# Density of states near the Fermi level and Fermi velocity of crystals of two elements

With PBE in VASP 6.6.1, the density of states near the Fermi level and Fermi velocity were calculated for 16 crystals of two elements. The table collects the results. All structures were first relaxed with LDA, and these relaxed structures were used here. No calculation is needed for the mean atomic mass, which follows from the formula alone.

| crystal | mean atomic mass (u) | DOS within 0.2 eV of the Fermi level (states/eV per atom) | mean Fermi velocity (×10⁵ m/s) |
|---|---|---|---|
| MnFe3 (Cmmm) | 56 | 1.652 | 2.96 |
| TiMo (Cmme) | 72 | 1.361 | 3.04 |
| MnFe3 (P-6m2) | 56 | 1.171 | 3.28 |
| TiCu (P4/mmm) | 56 | 1.051 | 4.22 |
| ZnPt3 (Cu3Au type) | 163 | 0.818 | 4.62 |
| AlRu (CsCl type) | 64 | 0.767 | 5.71 |
| Ti2Ag (I4/mmm) | 68 | 0.724 | 3.33 |
| Pd3Sn (P-6m2) | 109 | 0.711 | 3.93 |
| NbN (zinc blende) | 53 | 0.655 | 3.83 |
| Cu3Sn (P-6m2) | 77 | 0.402 | 7.69 |
| TaW3 (Fm-3m) | 183 | 0.380 | 7.94 |
| Au3Sn (P-6m2) | 177 | 0.314 | 11.41 |
| HfN (rock salt) | 96 | 0.295 | 11.09 |
| ZnCu (R-3m) | 64 | 0.269 | 11.49 |
| Ag3Hg (Cu3Au type) | 131 | 0.248 | 13.43 |
| Ge3C (P3m1) | 57 | 0.193 | 4.71 |

Across the table, a lower density of states near the Fermi level is mostly found in crystals whose Fermi velocity is higher. One exception is Au3Sn: its Fermi velocity is higher than that of Ge3C (11.41 ×10⁵ m/s against 4.71 ×10⁵ m/s), yet its density of states near the Fermi level is higher, at 0.314 states/eV per atom against 0.193 states/eV per atom. In the comparison of TiCu with Ti2Ag, the tendency breaks down as well. The Fermi velocity is higher for TiCu (4.22 ×10⁵ m/s) than for Ti2Ag (3.33 ×10⁵ m/s), but the density of states near the Fermi level of TiCu, 1.051 states/eV per atom, is higher than the 0.724 states/eV per atom found for Ti2Ag. A mean density of states near the Fermi level of 1.045 states/eV per atom is found for the 3 crystals that contain titanium, and one of 0.606 states/eV per atom for all others. At the top end of the density of states near the Fermi level range stands MnFe3 (Cmmm) with 1.652 states/eV per atom. The bottom end is Ge3C with 0.193 states/eV per atom. A close match in Fermi velocity does not mean a close match in density of states near the Fermi level. ZnPt3 has 4.62 ×10⁵ m/s and Ge3C 4.71 ×10⁵ m/s, yet the density of states near the Fermi level is 0.818 states/eV per atom for the one and 0.193 states/eV per atom for the other.